Computed density of states near the Fermi level and work function for films with (110) faces that contain silicon

For this sheet I ran r2SCAN calculations in the unnamed code on 14 films with (110) faces that contain silicon. The table gives the resulting density of states near the Fermi level and work function.

```
crystal             crystal structure                     film  DOS within 0.2 eV of the Fermi level (states/eV per atom)  work function (eV)
ZrSi2(110)                       Fddd                    6.6 Å                                                        0.5                3.89
ZrTiSi4(110)                     F222                    8.6 Å                                                        0.6                3.98
TiSi2(110)                       Fddd                    8.2 Å                                                        0.5                3.99
TiNbSi4(110)                     F222                    8.3 Å                                                        0.5                4.13
MoSiGe(110)                      I4mm                   11.6 Å                                                        0.4                4.13
TiTaSi4(110)                        –   8 Å, Si at the surface                                                        0.5                4.21
TiTaSi3Ge(110)                      –   8 Å, Ge at the surface                                                        0.5                4.25
TiRu2Si(110)                  Heusler                   14.7 Å                                                        0.3                4.33
HfTiSi2Ge2(110)                  F222                    6.4 Å                                                        0.4                4.71
Mn5Al3Co10Si2(110)                  –  10 Å, Si at the surface                                                        0.4                4.75
IrRuSi2(110)                        –  15 Å, Ru at the surface                                                        0.4                4.85
Al6Ni5Ru5Si4(110)                   –  10 Å, Si at the surface                                                        0.3                4.92
RuSi(110)                   CsCl type                   12.3 Å                                                        0.3                4.98
Al2Ni3Si(110)                       –  12 Å, Si at the surface                                                        0.4                4.99
```

The work function and the density of states near the Fermi level tend to move in opposite directions: where the work function is larger, the density of states near the Fermi level is mostly lower. I note an exception in Al2Ni3Si(110) and TiRu2Si(110): Al2Ni3Si(110) has the larger work function (4.99 eV, against 4.33 eV for TiRu2Si(110)), while its density of states near the Fermi level of 0.4 states/eV per atom is higher than the 0.3 states/eV per atom of TiRu2Si(110).

Among these crystals, the work function of Al2Ni3Si(110) is largest, at 4.99 eV, while that of ZrSi2(110) is smallest, at 3.89 eV. Split into two groups, the table gives a mean work function of 4.89 eV for the 3 crystals that contain aluminium and 4.31 eV for all others.